## Films with (10-10) faces that contain carbon: work function and density of states near the Fermi level

Below are 12 films with (10-10) faces that contain carbon, each with its work function and density of states near the Fermi level as calculated with PBEsol in GPAW. All structures were first relaxed with PBE. The calculations here then started from them.

| crystal | crystal structure | film | work function (eV) | DOS within 0.2 eV of the Fermi level (states/eV per atom) |
|---|---|---|---|---|
| TaNb3C2(10-10) | – | 11 Å, Ta at the surface | 3.7 | 0.75 |
| TaVC2(10-10) | R-3m | 5.3 Å | 4.4 | 0.49 |
| WMoC2(10-10) | P-3m1 | 7.6 Å | 4.8 | 0.40 |
| Ta4W2C3(10-10) | – | 8 Å, W at the surface | 4.1 | 0.65 |
| LiC6(10-10) | P6/mmm | 3.7 Å | 6.2 | 0.18 |
| Ta2C(10-10) | – | 8 Å, Ta at the surface | 3.8 | 0.86 |
| HfTiC2(10-10) | R-3m | 4.6 Å | 3.7 | 0.74 |
| Nb3WC2(10-10) | – | 11 Å, W at the surface | 4.1 | 0.61 |
| Ta4V2C3(10-10) | – | 8 Å, V at the surface | 3.4 | 0.72 |
| Ta2NbC3(10-10) | P-3m1 | 13.7 Å | 4.2 | 0.31 |
| Hf2TiCN2(10-10) | P-3m1 | 11.0 Å | 3.7 | 0.36 |
| Ta4Nb2C3(10-10) | – | 8 Å, Nb at the surface | 3.4 | 0.79 |

- Crystals with a larger work function mostly have a lower density of states near the Fermi level.
- Ta4V2C3(10-10) and Ta2C(10-10) are one counterexample. The work function of Ta2C(10-10) (3.8 eV) is larger than that of Ta4V2C3(10-10) (3.4 eV), but the density of states near the Fermi level of Ta2C(10-10) (0.86 states/eV per atom) is higher than that of Ta4V2C3(10-10) (0.72 states/eV per atom).
- Compare Ta4W2C3(10-10) with Hf2TiCN2(10-10) as well. The work function is larger for Ta4W2C3(10-10) (4.1 eV) than for Hf2TiCN2(10-10) (3.7 eV), and still the density of states near the Fermi level of Ta4W2C3(10-10) is higher: 0.65 states/eV per atom against 0.36 states/eV per atom.
- Mean density of states near the Fermi level: 0.65 states/eV per atom for the 7 crystals that contain tantalum, 0.46 states/eV per atom for all others.
- The density of states near the Fermi level ranges from 0.18 states/eV per atom for LiC6(10-10) up to 0.86 states/eV per atom for Ta2C(10-10).